**Calculated density, formation energy and volume per atom of crystals of space group P3m1 that contain carbon**

We calculated the density, formation energy and volume per atom for 17 crystals of space group P3m1 that contain carbon with PET-MAD-S 1.6 in UPET, and the results are listed below. The mean atomic mass is worked out from the formula, not from the calculations.

\begin{tabular}{lrrrr}
\hline
crystal & density (g/cm³) & formation energy (eV/atom) & volume per atom (Å³) & mean atomic mass (u) \\
\hline
GeSnC2 & 6.372 & 0.6222 & 14.0 & 53.8 \\
GeSnC & 5.348 & 1.5181 & 21.0 & 67.8 \\
Ru2Mo2P3C & 7.893 & -0.2199 & 13.1 & 62.4 \\
Ge2Sn3C & 5.837 & 0.4768 & 24.3 & 85.6 \\
GeSn2C & 6.133 & 0.6230 & 21.8 & 80.5 \\
NbW3CN3 & 13.849 & -0.4198 & 10.5 & 87.3 \\
WMoC & 12.946 & -0.0541 & 12.5 & 97.3 \\
HfSiSnC & 7.418 & 0.6247 & 18.9 & 84.3 \\
Zr2TaSiC4 & 6.383 & -0.2152 & 14.3 & 54.9 \\
ZrTa5CN5 & 13.646 & -1.2566 & 10.9 & 89.8 \\
Ti2W3CN4 & 11.837 & -0.9176 & 10.0 & 71.5 \\
LaYCF & 5.934 & -1.7532 & 18.1 & 64.7 \\
Si9Ge2PbC12 & 4.631 & -0.0019 & 11.2 & 31.2 \\
BaHg2TeC & 8.387 & 0.1255 & 26.9 & 135.6 \\
Si4GeSnC4 & 4.426 & 0.2433 & 13.2 & 35.2 \\
Mo3Si5C8 & 4.841 & 0.0875 & 11.2 & 32.8 \\
TiNbC & 6.216 & -0.7332 & 13.6 & 50.9 \\
\hline
\end{tabular}

Crystals with a higher density mostly have a higher mean atomic mass as well. The trend is not followed by Ru2Mo2P3C and Ge2Sn3C. The density of Ru2Mo2P3C is higher (7.893 g/cm³, against 5.837 g/cm³ for Ge2Sn3C), while the mean atomic mass of Ru2Mo2P3C, at 62.4 u, is lower than the 85.6 u of Ge2Sn3C.

Why is Ge2Sn3C the less dense of the two, even though its atoms are heavier? Each atom takes up more room: 24.3 Å³ against 13.1 Å³ for Ru2Mo2P3C. Density is the mean atomic mass divided by the volume per atom, so the extra room more than makes up for the extra mass. On average, the density is 13.111 g/cm³ for the 3 crystals that contain nitrogen and 6.626 g/cm³ for the remaining ones. Of all the crystals in the table, NbW3CN3 has the highest density, 13.849 g/cm³, and Si4GeSnC4 has the lowest, 4.426 g/cm³.